This table records the calculated density of states near the Fermi level and work function for 14 films with (111) faces. All calculations were done with PBEsol in VASP. The geometries came from an earlier relaxation with PBE.

```
crystal,crystal structure,film,DOS within 0.2 eV of the Fermi level (states/eV per atom),work function (eV)
NbIr3(111),–,"9 Å, Ir at the surface",0.84,5.3
CoSi2(111),fluorite,12.4 Å,0.53,5.1
ZrIr3(111),–,"9 Å, Ir at the surface",1.13,4.8
Nb2Ni3Ir3(111),–,"9 Å, Ni at the surface",0.79,4.7
Tl2WCl6(111),Fm-3m,17.4 Å,1.22,4.5
Co2CuSi3(111),–,"12 Å, Cu at the surface",0.45,4.5
Ga2Au(111),antifluorite,14.3 Å,0.40,4.3
Cd2AgAu(111),–,"7 Å, Cd at the surface",0.33,4.3
NbZn3(111),Cu3Au type,9.1 Å,0.70,4.3
Zr2Al3Ir3(111),–,"9 Å, Al at the surface",0.54,4.0
Ta(111),–,"10 Å, Ta at the surface",1.16,3.9
Ta9Nb2(111),–,"10 Å, Nb at the surface",1.22,3.8
Ti2Ta9(111),–,"10 Å, Ti at the surface",1.43,3.4
LiZn(111),–,"14 Å, Li at the surface",0.34,3.0
```

The largest work function in the table was found for NbIr3(111) (5.3 eV), the smallest work function for LiZn(111) (3.0 eV). Within this set, knowing the density of states near the Fermi level of a crystal said little about its work function. We compared the 3 crystals that contain tantalum with the rest: their mean work function was 3.7 eV, compared with 4.4 eV for the others.